Computed maximum atomic spin moment and gap between filled and empty levels for carbon-doped crystals that contain nitrogen

Listed below are 6 carbon-doped crystals that contain nitrogen together with their maximum atomic spin moment and gap between filled and empty levels. These quantities were computed at the HSE06 level, and the unnamed code was used for all calculations. Prior to these calculations, all structures were relaxed at the PBE level.

| crystal | crystal structure | defect | max. spin moment of an atom (μB) | gap between filled and empty levels (eV) |
|---|---|---|---|---|
| Li3N | P6/mmm | C-doped, +1% biaxial strain in the (0001) plane, cell of 32 atoms | 0.489 | 0.00 |
| InAlN2 | Cm | C-doped, cell of 36 atoms | 0.414 | 1.01 |
| MgSiN2 | P3m1 | C-doped, cell of 36 atoms | 0.370 | 0.00 |
| Ge3N4 | Fd-3m | C-doped, cell of 28 atoms | 0.351 | 0.00 |
| TiPN3 | Amm2 | C-doped, cell of 30 atoms | 0.307 | 1.34 |
| AlGa2B2N5 | Imm2 | C-doped, cell of 50 atoms | 0.300 | 1.78 |

- Crystals with a larger gap between filled and empty levels tend to have a smaller maximum atomic spin moment.
- An exception is found for C-doped InAlN2 and C-doped Ge3N4. The gap between filled and empty levels of C-doped InAlN2 is larger (1.01 eV against 0.00 eV), yet its maximum atomic spin moment is larger (0.414 μB against 0.351 μB).
- The smallest maximum atomic spin moment is obtained for C-doped AlGa2B2N5, with 0.300 μB, and the largest for C-doped Li3N, with 0.489 μB.